# Minimum direct gap and ionisation energy of films with (11-20) faces

For 13 films with (11-20) faces, minimum direct gap and ionisation energy were calculated with PBE using Quantum ESPRESSO 7.5. The results are tabulated below.

| crystal | crystal structure | film | minimum direct gap (eV) | ionisation energy (eV) |
|---|---|---|---|---|
| Y2ScAlN4(11-20) | R3m | 4.9 Å | 0.41 | 3.3 |
| SrZn2Sb2(11-20) | P-3m1 | 9.1 Å | 0.80 | 3.8 |
| Li3As(11-20) | P6/mmm | 6.8 Å | 0.98 | 4.0 |
| HfAlN2F(11-20) | P-6m2 | 11.6 Å | 0.59 | 4.1 |
| Mg3ZnO4(11-20) | R-3m | 4.5 Å | 0.65 | 4.3 |
| In2SbAs(11-20) | P3m1 | 9.0 Å | 0.87 | 4.9 |
| Al4SbAsP2(11-20) | R3m | 10.1 Å | 0.86 | 5.0 |
| SiC(11-20) | P-6m2 | 9.3 Å | 1.02 | 5.0 |
| In5As4P(11-20) | R3m | 4.3 Å | 1.58 | 5.2 |
| Al2Ga2SbAs3(11-20) | R3m | 4.2 Å | 1.73 | 5.3 |
| NaYS2(11-20) | R-3m | 4.0 Å | 3.13 | 5.6 |
| HfAl2CdO6(11-20) | P-3m1 | 5.1 Å | 2.47 | 5.7 |
| Al2O3(11-20) | R3m | 10.6 Å | 3.41 | 6.7 |

In most cases, the minimum direct gap increases as the ionisation energy does. Against this tendency, HfAlN2F(11-20) has a higher ionisation energy than SrZn2Sb2(11-20) (4.1 eV against 3.8 eV) and still a smaller minimum direct gap (0.59 eV against 0.80 eV). The 3 crystals that contain oxygen have a mean minimum direct gap of 2.18 eV, the others one of 1.20 eV.